## Calculated band gaps, crystals that contain tellurium

Calculations with LDA in GPAW gave the band gaps of 13 crystals that contain tellurium, which are listed in the table. Before these calculations, all structures were relaxed with r2SCAN. The mean atomic mass in the table was not a result of the calculations but followed from the formula.

| crystal | structure | mean atomic mass (u) | band gap (eV) |
|---|---|---|---|
| Zn4TeSeS2 | Pm | 66.5 | 0.50 |
| BeTe | zinc blende | 68.3 | 3.00 |
| CaAlInTe2S2 | C2 | 71.6 | 2.10 |
| AlAgTeS | Cc | 73.6 | 1.19 |
| Al2CuAgTe4 | I-4 | 92.0 | 0.88 |
| Ge2Sb2Te3S2 | Cm | 92.9 | 0.27 |
| ZnCdTeSe | Pmm2 | 96.1 | 0.31 |
| Sn2TeS | P4/mmm | 99.3 | 0.00 |
| Mn2PbTe2Se | Imm2 | 108.5 | 0.00 |
| Cd4Te3Se | P4/mmm | 113.9 | 0.00 |
| CdPb3Te2SeS | P1 | 137.5 | 0.46 |
| HgSn2Pb2Te5 | P4mm | 149.0 | 0.00 |
| Hg6Te5S | P-4m2 | 156.1 | 0.00 |

Averaged over the 3 crystals that contain aluminium, the band gap was 1.39 eV. For the remaining crystals the mean was 0.45 eV. Where the mean atomic mass was higher, the band gap was mostly smaller. Not every pair followed it. CdPb3Te2SeS had a higher mean atomic mass than Sn2TeS (137.5 u against 99.3 u), but a band gap of 0.46 eV, which was larger than the 0.00 eV of Sn2TeS. Another exception was found for CaAlInTe2S2, which had a higher mean atomic mass than Zn4TeSeS2 (71.6 u and 66.5 u) but a band gap that was larger (2.10 eV and 0.50 eV).

These calculations did not show whether all of these crystals can be made, and some of them exist only on paper.